We ran r2SCAN calculations in GPAW 26.7.0 on 11 crystals of space group R3 and collected their net spin moment per atom and band gap in the table below. Keep in mind that the mean atomic mass is fixed by the formula and is not an output of the calculations.

| crystal | net moment per atom (μB) | band gap (eV) | mean atomic mass (u) |
|---|---|---|---|
| BaTiFe2O6 | 0.000 | 1.595 | 39.29 |
| SrHfFe2O6 | 0.000 | 1.843 | 47.38 |
| Hf2ZnCuO6 | 0.100 | 0.000 | 58.19 |
| LaSc2TiO6 | 0.100 | 0.000 | 37.27 |
| CdCuSiGeO6 | 0.100 | 0.000 | 37.27 |
| Ni3TeO6 | 0.200 | 1.578 | 39.97 |
| V2IrRuO6 | 0.300 | 0.000 | 49.12 |
| Ta2VMoO6 | 0.301 | 0.000 | 60.48 |
| HfTiNi2O6 | 0.400 | 2.387 | 43.97 |
| LaFeBi2O6 | 0.500 | 1.995 | 70.87 |
| FeRuBi2O6 | 0.600 | 0.000 | 67.09 |

Crystals with a larger net spin moment per atom tend to have a higher mean atomic mass as well, though this is a tendency and not a strict rule. An exception to watch for is HfTiNi2O6. Its net spin moment per atom of 0.400 μB is above the 0.100 μB of Hf2ZnCuO6, and still its mean atomic mass (43.97 u) is lower than that of Hf2ZnCuO6 (58.19 u). A further exception comes from comparing LaSc2TiO6 with SrHfFe2O6. For net spin moment per atom, LaSc2TiO6 reaches 0.100 μB and SrHfFe2O6 reaches 0.000 μB, so the net spin moment per atom of LaSc2TiO6 is larger. Even so, the mean atomic mass of LaSc2TiO6 (37.27 u) is lower than that of SrHfFe2O6 (47.38 u).